This table covers mean nearest-neighbour distance and density for 12 crystals of space group C2/m. The numbers come from calculations. They were run in UPET with PET-OMAD-S. The atomic mass values are not results of the calculations. They follow from the composition in the formula.

```
crystal      mean nearest-neighbour distance (Å)  mean atomic mass (u)  density (g/cm³)
CsK2La3S6                                 2.9727                 68.35            3.856
Sn4Te2SeS                                 2.9701                105.13            6.272
Cu3Au4PdSn4                               2.6745                129.98           12.070
Zr3Hf2Se10                                2.6671                 94.69            7.429
NbW2Si4Ge2                                2.6150                 79.80            9.326
CdCuS2                                    2.3617                 60.02            5.361
CoMo2S4                                   2.3015                 54.15            6.181
Zr2HfN3                                   2.2454                 67.16            9.578
Zr3Ti2VC6                                 2.1862                 41.03            6.160
TaNb2N3                                   2.1596                 68.13           10.761
TaZn2N3                                   2.1189                 58.96            9.501
GaInN2                                    2.0920                 53.14            7.819
```

There is a trend here. Where the mean nearest-neighbour distance is larger, the mean atomic mass is mostly higher as well. An exception is CoMo2S4 compared with TaNb2N3. Its mean nearest-neighbour distance is larger: 2.3015 Å versus 2.1596 Å. Its mean atomic mass is lower: 54.15 u versus 68.13 u. Among these crystals, CsK2La3S6 has the largest mean nearest-neighbour distance. GaInN2 has the smallest one. Compare CsK2La3S6 with Sn4Te2SeS. The mean nearest-neighbour distance is almost equal, 2.9727 Å against 2.9701 Å. The mean atomic mass is not: 68.35 u against 105.13 u.